### Crystals that contain gold and their calculated density of states near the Fermi level and volume per atom

All values of density of states near the Fermi level and volume per atom in the table refer to 11 crystals that contain gold and were computed with VASP at the PBEsol level.

```
crystal,structure,DOS within 0.2 eV of the Fermi level (states/eV per atom),volume per atom (Å³)
Cu3Au3Sn2,Pmm2,0.26,16.6
Ag4Au,R-3m,0.26,16.7
Ag7Au,Pmm2,0.26,16.7
InAuPd2,P-3m1,0.45,16.7
Ag3Au,Cmmm,0.27,16.8
InAu3,P-6m2,0.26,18.2
CaAu2Si2,I4/mmm,0.28,18.5
Ga2InAu2,P6_3/mmc,0.34,19.9
LaNbCoAu,Amm2,0.88,20.3
In2AuSn2,Fmm2,0.45,23.9
AuBiTe4,P2/m,0.39,30.1
```

The density of states near the Fermi level and the volume per atom tend to increase together, so that crystals whose density of states near the Fermi level is higher mostly show a larger volume per atom. This trend does not hold for every pair, however. Of InAuPd2 and CaAu2Si2, InAuPd2 has the higher density of states near the Fermi level (0.45 states/eV per atom against 0.28 states/eV per atom), yet its volume per atom (16.7 Å³) is smaller than that of CaAu2Si2 (18.5 Å³).